Surface energy and mean nearest-neighbour distance for a set of films that contain arsenic

The table lists surface energy and mean nearest-neighbour distance for 18 films that contain arsenic. All values were calculated with CHGNet 0.3.0 in the chgnet package.

| crystal | crystal structure | film | surface energy (J/m²) | mean nearest-neighbour distance (Å) |
|---|---|---|---|---|
| KFe2As2(101) | I4/mmm | 3.6 Å | 0.66 | 2.6219 |
| Al2BAsP2(100) | Imm2 | 5.5 Å | 0.43 | 2.0958 |
| Al3AsP2(010) | Imm2 | 17.6 Å | 0.52 | 2.3720 |
| MnCuAs(010) | Pnma | 5.5 Å | 0.60 | 2.4432 |
| AlAs(110) | zinc blende | 8.0 Å | 0.42 | 2.4381 |
| CaFe2As2(101) | I4/mmm | 7.5 Å | 0.71 | 2.4503 |
| WAs2(100) | C2/m | 16.0 Å | 0.65 | 2.5816 |
| Al6Sb3As2P(010) | Cm | 6.2 Å | 0.37 | 2.4502 |
| ErAs(110) | rock salt | 4.0 Å | 0.82 | 2.7437 |
| BaCo2As2(101) | I4/mmm | 3.7 Å | 0.72 | 2.5160 |
| Ga3Sb2As(11-20) | P3m1 | 6.3 Å | 0.23 | 2.5441 |
| In3AsP2(100) | Imm2 | 4.2 Å | 0.18 | 2.4999 |
| Mn2AlAs(100) | P2_1 | 9.4 Å | 0.83 | 2.3938 |
| AlGa2As3(11-20) | P3m1 | 8.0 Å | 0.31 | 2.4431 |
| Al3SbAs2(11-20) | P3m1 | 10.3 Å | 0.36 | 2.4793 |
| SrZn2As2(11-20) | P-3m1 | 8.5 Å | 0.29 | 2.6227 |
| Ga2In3As5(100) | I-4m2 | 4.3 Å | 0.19 | 2.5109 |
| BaFeCoAs2(100) | I-4m2 | 5.8 Å | 0.62 | 2.5117 |

The largest mean nearest-neighbour distance belongs to ErAs(110). The smallest belongs to Al2BAsP2(100). Knowing the surface energy of a crystal here says little about its mean nearest-neighbour distance.